# Table: band gap and effective electron mass of crystals of three elements

Here are band gap and effective electron mass for 10 crystals of three elements. None of these are measured. They were calculated with SCAN in GPAW. Before these calculations, the structures had been relaxed with r2SCAN. The mean atomic mass does not depend on the method. It follows from the formula.

```
crystal          structure  band gap (eV)  electron mass (mₑ)  mean atomic mass (u)
CdZnS2               P-4m2           1.82                0.17                  60.5
Cs2SnCl6             Fm-3m           3.15                0.61                  66.4
Na3ScF6              Fm-3m           6.52                0.60                  22.8
TlPbI3    cubic perovskite           1.47                0.16                 158.5
Cs2SnBr6             Fm-3m           1.78                0.42                  96.0
SnPbO3    cubic perovskite           2.19                0.27                  74.8
KNbO3                  R3m           2.82                0.82                  36.0
WSnO5                 I4mm           2.58                1.37                  54.6
KTaO3     cubic perovskite           2.56                0.42                  53.6
MgZrN2                P3m1           2.65                0.84                  35.9
```

The largest band gap in the table belongs to Na3ScF6. The smallest belongs to TlPbI3. Band gap and mean atomic mass tend to move in opposite directions. Where the band gap is larger, the mean atomic mass is usually lower. Cs2SnCl6 and KTaO3 are one exception. The band gap of Cs2SnCl6 is larger (3.15 eV against 2.56 eV). But its mean atomic mass is higher (66.4 u against 53.6 u).